## Crystals that contain germanium: effective hole mass and band gap

The table covers 16 crystals that contain germanium. Its columns give the effective hole mass and band gap, computed with r2SCAN in GPAW. One column is different: the mean atomic mass is taken from the formula, not from the calculations.

\begin{tabular}{lrrrr}
\hline
crystal & structure & hole mass (mₑ) & band gap (eV) & mean atomic mass (u) \\
\hline
Zr2Hf4SiGeO16 & P-4m2 & 3.0 & 4.459 & 52.21 \\
Mg2Ge3O8 & C2/m & 2.6 & 4.079 & 30.35 \\
Si2GeCO8 & C2 & 2.5 & 5.399 & 22.40 \\
MgCdGePbO6 & R3 & 1.9 & 1.025 & 51.25 \\
Ti2SiGeO8 & Imm2 & 1.6 & 1.929 & 27.04 \\
GeSn3O8 & Pmmm & 1.6 & 1.530 & 46.40 \\
ZrSi2Ge4SnO16 & Cm & 1.5 & 2.824 & 33.86 \\
K2Hg3Ge2S8 & C2 & 0.8 & 1.827 & 72.11 \\
ZrTiGe2O6 & P4mm & 0.7 & 1.716 & 38.03 \\
Cs3AgGe4 & Pmmn & 0.4 & 1.153 & 99.64 \\
ZnAg2GeS4 & I-42m & 0.4 & 0.980 & 60.25 \\
Mg2SiGeP4 & I-4 & 0.4 & 1.735 & 34.15 \\
HfPtGe & half-Heusler & 0.3 & 1.256 & 148.73 \\
Si11Ge & Cm & 0.2 & 0.589 & 31.80 \\
Cu2GeTeS2 & Imm2 & 0.2 & 0.324 & 65.24 \\
CsGeIBr2 & P4/mmm & 0.1 & 0.541 & 98.45 \\
\hline
\end{tabular}

- Zr2Hf4SiGeO16 has the largest effective hole mass in the table, at 3.0 mₑ. CsGeIBr2 has the smallest effective hole mass, at 0.1 mₑ.
- Here band gap and effective hole mass mostly rise together. A larger band gap usually comes with a larger effective hole mass.
- Compare Mg2SiGeP4 and MgCdGePbO6. Mg2SiGeP4 has the larger band gap, 1.735 eV against 1.025 eV. But its effective hole mass, 0.4 mₑ, is smaller than the 1.9 mₑ of MgCdGePbO6.
- Split the table in two. The 8 crystals that contain oxygen have a mean effective hole mass of 1.9 mₑ. The others have a mean of 0.4 mₑ.